# Calculated transverse speed of sound, longitudinal speed of sound and Poisson's ratio for crystals of space group C2/m

Here is a table of 11 crystals of space group C2/m with their transverse speed of sound, longitudinal speed of sound and Poisson's ratio, all calculated with SevenNet-l3i5+D3(BJ) in SevenNet 0.13.0.

\begin{tabular}{lrrr}
\hline
crystal & transverse speed of sound (km/s) & longitudinal speed of sound (km/s) & Poisson's ratio \\
\hline
Cr2CuAgO4 & 2.444 & 5.573 & 0.38 \\
LaTaPb2O6 & 2.013 & 4.189 & 0.35 \\
HfZnO3 & 2.424 & 4.929 & 0.34 \\
MgHfTiO5 & 3.359 & 6.565 & 0.32 \\
MgTiO3 & 4.123 & 7.938 & 0.32 \\
LaTaSn2O6 & 2.468 & 4.608 & 0.30 \\
Sb4Te3Se3 & 1.597 & 2.957 & 0.29 \\
Y6TaNbO14 & 3.800 & 6.909 & 0.28 \\
Li2YBiS4 & 2.433 & 4.373 & 0.28 \\
Al4GeO8 & 4.924 & 8.732 & 0.27 \\
Sc4InN5 & 4.859 & 8.369 & 0.25 \\
\hline
\end{tabular}

At the top end of the longitudinal speed of sound column sits Al4GeO8 with 8.732 km/s. At the bottom end sits Sb4Te3Se3 with 2.957 km/s. The longitudinal speed of sound and the transverse speed of sound broadly move together here. A higher longitudinal speed of sound usually means a higher transverse speed of sound, though not in every case. An example that does not fit is Cr2CuAgO4 against LaTaSn2O6: 5.573 km/s against 4.608 km/s in longitudinal speed of sound, but 2.444 km/s against 2.468 km/s in transverse speed of sound, so the transverse speed of sound of Cr2CuAgO4 is lower. These calculations do not show which of the crystals can be made in practice, and some are known only on paper.